**Lattice parameter a, effective electron mass, minimum direct gap and effective hole mass of crystals of space group Pm that contain nitrogen**

For 6 crystals of space group Pm that contain nitrogen, we calculated the lattice parameter a, effective electron mass, minimum direct gap and effective hole mass. The calculations used LAK and were carried out in VASP.

| crystal | a (Å) | electron mass (mₑ) | minimum direct gap (eV) | hole mass (mₑ) |
|---|---|---|---|---|
| AlGa2BN4 | 4.92 | 0.298 | 3.7 | 0.6 |
| ScGa2BN4 | 5.06 | 0.275 | 2.8 | 0.5 |
| Ga2InBN4 | 5.14 | 0.205 | 1.9 | 0.5 |
| GaIn2BN4 | 5.15 | 0.163 | 1.2 | 0.3 |
| ZnGa2SnN4 | 5.40 | 0.128 | 0.8 | 0.4 |
| AlIn3N4 | 5.61 | 0.124 | 1.0 | 0.3 |

AlIn3N4 has the largest lattice parameter a in the table. The smallest belongs to AlGa2BN4. The crystal that is first by lattice parameter a is last by effective electron mass, and so on down the list without exception.